For this screening we calculated the band gaps of 6 crystals that contain antimony using rVV10 as implemented in Quantum ESPRESSO, and the results are collected in the table. The crystal structures were relaxed beforehand with PBE+D3(BJ). One column, the mean atomic mass, is simply worked out from the formula rather than calculated.

| crystal | structure | mean atomic mass (u) | band gap (eV) |
|---|---|---|---|
| InSbTe3 | R3m | 123.88 | 0.00 |
| BiSbSe3 | R3m | 113.53 | 0.00 |
| InSbS3 | C2/m | 66.55 | 0.95 |
| BiSb3Te3Se3 | R3m | 119.40 | 0.18 |
| Sb2S3 | C2/m | 67.94 | 0.74 |
| BiSbS3 | C2/m | 85.38 | 0.48 |

The mean band gap is 0.72 eV among the 3 crystals that contain sulfur and 0.06 eV among the rest. Crystals with a larger band gap mostly have a lower mean atomic mass, though the trend is not strict. Compare BiSb3Te3Se3 with BiSbSe3: the band gap is larger for BiSb3Te3Se3 (0.18 eV against 0.00 eV), while the mean atomic mass is higher (119.40 u against 113.53 u).